Below are 9 crystals of space group C2/m with their lattice parameter c, mean nearest-neighbour distance and minimum direct gap. All values were calculated with SCAN in VASP.

| crystal | c (Å) | mean nearest-neighbour distance (Å) | minimum direct gap (eV) |
|---|---|---|---|
| YAl6GaN8 | 8.312 | 1.99 | 3.402 |
| TaPb2BiO6 | 6.100 | 2.12 | 2.452 |
| Ca2TaBiO6 | 5.768 | 2.09 | 2.786 |
| Sr2SO5 | 7.131 | 1.78 | 3.453 |
| Mg4HfSiO8 | 5.947 | 1.89 | 4.123 |
| ScAl6GaN8 | 8.219 | 2.00 | 3.409 |
| Pb3Te2Se | 7.817 | 3.14 | 0.771 |
| Ge3Te2Se | 7.139 | 2.88 | 0.199 |
| Pb2SO5 | 7.007 | 1.78 | 3.563 |

Broadly, the larger the mean nearest-neighbour distance, the smaller the minimum direct gap, though the rule is not strict. Take Mg4HfSiO8 and Sr2SO5, which do not fit: the mean nearest-neighbour distance of Mg4HfSiO8 is larger (1.89 Å, against 1.78 Å for Sr2SO5), whilst its minimum direct gap is larger (4.123 eV, against 3.453 eV). Mg4HfSiO8 has the largest minimum direct gap in the table, at 4.123 eV, and Ge3Te2Se the smallest, at 0.199 eV.